Calculated defect formation energy and density of states near the Fermi level of point defects in crystals that contain selenium

The table gives defect formation energy and density of states near the Fermi level for 19 point defects in crystals that contain selenium, calculated with PBEsol in VASP.

```
crystal,crystal structure,defect,defect formation energy (eV),DOS within 0.4 eV of the Fermi level (states/eV per atom)
PdPtTe2Se2,P3m1,"Te vacancy (next to 3 Pd), cell of 23 atoms",1.44,0.418
ScSe,NiAs type,"B interstitial, cell of 37 atoms",2.69,0.660
YSe,I4/mmm,"Y interstitial, −2% biaxial strain in the (001) plane, cell of 33 atoms",6.48,0.494
Zr4HfSe10,R-3m,"Se vacancy (site 2 of 5), cell of 44 atoms",0.70,0.371
NiCuSe2,P3m1,"Ni vacancy (next to 3 Ni and 3 Se), cell of 35 atoms",0.61,0.560
GaInSe2,P4/mmm,"Se vacancy (next to 2 Ga and 4 In), cell of 31 atoms",1.20,0.330
NiSe2,Pa-3,"Ni vacancy, cell of 23 atoms",1.08,0.598
NiSbSe4,P2/m,"Sb-on-Ni antisite, cell of 24 atoms",0.83,0.491
GaIn2Se4,–,"Se vacancy (next to 1 Ga), sheet, cell of 27 atoms",0.59,0.209
In2TeSe,R-3m,"Se-on-Te antisite, cell of 28 atoms",-0.28,0.472
Hf3Te2Se2S2,–,"S vacancy, sheet, cell of 26 atoms",3.56,0.328
CdSnTeSe,R3m,"Se vacancy, cell of 27 atoms",2.04,0.250
TlNi2Se2,I4/mmm,"Se-on-Ni antisite, cell of 25 atoms",1.39,0.779
PtTeSe,P3m1,"Te-on-Pt antisite, cell of 27 atoms",1.69,0.361
Mg4CdTe4Se,R-3m,"Li interstitial, cell of 31 atoms",-0.82,0.068
TaInSe2,P-6m2,"In vacancy, cell of 35 atoms",0.74,0.436
OsSe2,Pa-3,"Se vacancy, cell of 23 atoms",4.21,0.272
Pt3Se4S2,C2/m,"S vacancy, cell of 26 atoms",1.94,0.297
Y2TeSe,R-3m,"Te vacancy, cell of 27 atoms",3.46,0.484
```

At the top of the range in density of states near the Fermi level stands the Se-on-Ni antisite in TlNi2Se2, with 0.779 states/eV per atom. At the bottom stands the Li interstitial in Mg4CdTe4Se, with 0.068 states/eV per atom. There is no clear relation between the density of states near the Fermi level and the defect formation energy in this table.

The density of states near the Fermi level hardly differs between the Y interstitial in YSe and the Sb-on-Ni antisite in NiSbSe4, 0.494 states/eV per atom and 0.491 states/eV per atom. Their defect formation energy does: 6.48 eV and 0.83 eV. Taking the 4 crystals that contain nickel, the density of states near the Fermi level averages 0.607 states/eV per atom, against 0.363 states/eV per atom for the remainder.